# Mean nearest-neighbour distance, maximum zone-centre phonon frequency without LO shift, density and minimum optical phonon frequency of crystals of space group Pmmn

I calculated mean nearest-neighbour distance, maximum zone-centre phonon frequency without LO shift, density and minimum optical phonon frequency for 9 crystals of space group Pmmn with SevenNet-0, using SevenNet. The results are collected in the table below.

| crystal | mean nearest-neighbour distance (Å) | max. phonon at Γ, no LO shift (cm⁻¹) | density (g/cm³) | min. optical phonon at Γ (cm⁻¹) |
|---|---|---|---|---|
| PtRu5 | 2.62 | 234.6 | 13.544 | -89.5 |
| ZnSnO2 | 2.13 | 446.9 | 6.062 | -60.7 |
| AlSb | 2.87 | 179.7 | 5.194 | 15.8 |
| NiAg2Sn | 2.75 | 178.1 | 9.511 | 16.9 |
| NiPd2Sn | 2.77 | 194.0 | 10.466 | 65.8 |
| NiCu2Sn | 2.60 | 211.7 | 9.223 | 73.2 |
| NiPd | 2.52 | 214.5 | 10.320 | 90.9 |
| HfTiN2 | 2.17 | 529.5 | 9.843 | 91.5 |
| ScInN2 | 2.27 | 492.1 | 6.364 | 107.4 |

The highest maximum zone-centre phonon frequency without LO shift in the table belongs to HfTiN2 (529.5 cm⁻¹), the lowest to NiAg2Sn (178.1 cm⁻¹). As a rule, the mean nearest-neighbour distance is smaller where the maximum zone-centre phonon frequency without LO shift is higher, though not in every case. This does not hold for PtRu5 and NiCu2Sn. Although PtRu5 has the higher maximum zone-centre phonon frequency without LO shift (234.6 cm⁻¹ against 211.7 cm⁻¹), its mean nearest-neighbour distance of 2.62 Å is larger than that of NiCu2Sn, 2.60 Å. Among the entries, 4 crystals contain nickel. Their mean maximum zone-centre phonon frequency without LO shift comes to 199.6 cm⁻¹, while the remaining crystals give 376.6 cm⁻¹.

Any frequency below zero in the following table stands for an imaginary phonon mode. When I find one, I conclude that the structure is not stable in this form.